Computed mean nearest-neighbour distance and minimum direct gap for a set of crystals that contain gallium

Listed below are 10 crystals that contain gallium together with their mean nearest-neighbour distance and minimum direct gap, as calculated with PBEsol in VASP 6.6.1. The mean atomic mass is included for reference. It comes from the formula, not from the calculations.

```
crystal,structure,mean nearest-neighbour distance (Å),mean atomic mass (u),minimum direct gap (eV)
Al2GaInSbAsP2,Pm,2.4500,62,0.23
Sc3GaN4,Pmmm,2.1901,33,0.38
AlGaIn3N5,R3m,2.0068,51,0.22
ScGa2InN4,P-42m,2.0065,44,1.83
Al2Ga2PN3,Pm,1.9664,33,0.27
Al5GaN6,Amm2,1.9017,24,2.78
Al5Ga3N8,P1,1.8995,29,3.26
GaInCu2O4,P2/m,1.8921,47,0.61
GaInBN3,Imm2,1.8337,40,1.05
AlGaB3N5,R3m,1.6241,20,3.32
```

- As a rule, crystals with a larger minimum direct gap tend to have a lower mean atomic mass, though the tendency is not strict.
- The tendency breaks down for ScGa2InN4 and Sc3GaN4: ScGa2InN4 has the larger minimum direct gap of the two (1.83 eV against 0.38 eV), yet its mean atomic mass (44 u) is higher than that of Sc3GaN4 (33 u).
- The 5 crystals that contain indium have a mean minimum direct gap of 0.79 eV, the others one of 2.00 eV.
- The minimum direct gap is largest for AlGaB3N5 (3.32 eV) and smallest for AlGaIn3N5 (0.22 eV).